A table of elastic constant C44, volume per atom and transverse speed of sound for crystals that contain cadmium

Listed below are 6 crystals that contain cadmium with their elastic constant C44, volume per atom and transverse speed of sound, each worked out in UPET 0.3.1 with PET-OMAD-S.

| crystal | structure | C44 (GPa) | volume per atom (Å³) | transverse speed of sound (km/s) |
|---|---|---|---|---|
| In2Cd | antifluorite | 5.02 | 26.5 | 0.82 |
| HgCdSe2 | P3m1 | 11.54 | 28.5 | 1.39 |
| ZnCd2Te3 | P3m1 | 15.12 | 32.1 | 1.70 |
| Cd5Te4Se | I4/mmm | 15.65 | 26.1 | 1.75 |
| CsCdF3 | cubic perovskite | 20.54 | 17.8 | 2.14 |
| Zn3CdO4 | P3m1 | 24.94 | 12.8 | 2.27 |

There are no exceptions in this table: the ranking by elastic constant C44 and the ranking by transverse speed of sound are identical. No crystal here goes above the elastic constant C44 of Zn3CdO4, which is 24.94 GPa, or below that of In2Cd, which is 5.02 GPa.